# Table of defect formation energy and density of states near the Fermi level for carbon interstitials

Below are the defect formation energy and density of states near the Fermi level for 15 carbon interstitials. All values were calculated with LDA using VASP.

| crystal | crystal structure | defect | defect formation energy (eV) | DOS within 0.4 eV of the Fermi level (states/eV per atom) |
|---|---|---|---|---|
| WSi2 | I4/mmm | C interstitial, cell of 28 atoms | 4.68 | 0.16 |
| HfN | rock salt | C interstitial, cell of 33 atoms | 4.63 | 0.26 |
| TaNbVC3 | P3m1 | C interstitial, cell of 25 atoms | 4.59 | 0.36 |
| NbW2C2N | P3m1 | C interstitial, cell of 25 atoms | 4.17 | 0.23 |
| W2MoN3 | P-6m2 | C interstitial, cell of 25 atoms | 3.56 | 0.38 |
| Cu | fcc | C interstitial, cell of 28 atoms | 2.89 | 0.31 |
| Nb3Sb | P4_2/mmc | C interstitial, −2.4% biaxial strain in the (001) plane, cell of 33 atoms | 2.49 | 0.49 |
| LuNi2B2C | I4/mmm | C interstitial, cell of 31 atoms | 2.12 | 0.37 |
| Mo2BC | R-3m | C interstitial, cell of 29 atoms | 1.82 | 0.51 |
| TiAlWC | P-3m1 | C interstitial, cell of 33 atoms | 1.25 | 0.38 |
| WMoN2 | P3m1 | C interstitial, cell of 37 atoms | 1.05 | 0.45 |
| Ni | fcc | C interstitial, cell of 28 atoms | 0.68 | 1.49 |
| Hf3Cu4Ge2 | P-62m | C interstitial, cell of 28 atoms | 0.49 | 0.31 |
| Ru | fcc | C interstitial, cell of 28 atoms | 0.44 | 0.93 |
| TiAg | P4/nmm | C interstitial, cell of 33 atoms | −0.22 | 0.61 |

Looking at the defect formation energy column, the highest value belongs to the C interstitial in WSi2 (4.68 eV) and the lowest to the C interstitial in TiAg (−0.22 eV). In most cases, a crystal with a higher defect formation energy has a lower density of states near the Fermi level. Compare the C interstitial in Nb3Sb with the C interstitial in Hf3Cu4Ge2. The defect formation energy of the C interstitial in Nb3Sb is higher (2.49 eV against 0.49 eV), while its density of states near the Fermi level is higher (0.49 states/eV per atom against 0.31 states/eV per atom). For the 3 crystals that contain niobium, the defect formation energy averages 3.75 eV. The other crystals average 1.95 eV. Each defect is neutral, and its energy is counted for atoms exchanged with the pure elements.